Calculations with PET-OMat-S in UPET supplied the change in volume per atom and distance to the site's neighbours shown here for 16 point defects in crystals that contain phosphorus.

| crystal | crystal structure | defect | change in volume (%) | mean distance to neighbours (Å) |
|---|---|---|---|---|
| GaInSbP | R3m | Zn-doped, cell of 28 atoms | -2.714 | 2.549 |
| ZnSiP2 | I-42d | B-doped, cell of 32 atoms | -2.524 | 2.030 |
| GaInP2 | R3m | Zn-doped, cell of 28 atoms | -1.853 | 2.374 |
| In2AsP | R3m | Cd-doped, cell of 28 atoms | -0.211 | 2.629 |
| AlGa2As2P | P3m1 | 25% Si | -0.162 | 2.421 |
| GaP | I-4m2 | Zn-doped, +1.2% biaxial strain in the (001) plane, cell of 32 atoms | -0.112 | 2.386 |
| Fe3P | I-4 | 25% S | -0.031 | 2.312 |
| CaCd2P2 | P-3m1 | Na-doped, cell of 30 atoms | 0.092 | 3.050 |
| Al2Ga3As2P3 | Cm | Ge-doped, cell of 30 atoms | 0.217 | 2.418 |
| TaNbP2 | Cm | 12.5% Si | 0.784 | 2.605 |
| Al2Ga2AsP3 | Pm | 12.5% Pb, +3.6% biaxial strain in the (100) plane | 1.015 | 2.683 |
| Al2SbP | P-4m2 | Cd-doped, cell of 32 atoms | 1.055 | 2.689 |
| Al2Ga6As7P | P3m1 | Sn-doped, cell of 48 atoms | 1.331 | 2.645 |
| Al5GaAs3P3 | P3m1 | Pb-doped, cell of 48 atoms | 1.435 | 2.679 |
| InP | wurtzite | 12.5% Ge | 1.917 | 2.630 |
| Al4As3P | Amm2 | Te-doped, cell of 32 atoms | 2.222 | 2.709 |

Distance to the site's neighbours and change in volume per atom tend to rise together here: where the distance to the site's neighbours is larger, the change in volume per atom is usually larger too. Na-doped CaCd2P2 and InP with 12.5% Ge run against this tendency: Na-doped CaCd2P2 has the larger distance to the site's neighbours of the two (3.050 Å against 2.630 Å), yet its change in volume per atom is smaller (0.092 % against 1.917 %).

At 3.050 Å, the distance to the site's neighbours of Na-doped CaCd2P2 is the largest listed. B-doped ZnSiP2 sits at the other end with 2.030 Å. Close in distance to the site's neighbours, at 2.629 Å and 2.630 Å, the crystals Cd-doped In2AsP and InP with 12.5% Ge still differ markedly in change in volume per atom, with -0.211 % and 1.917 %.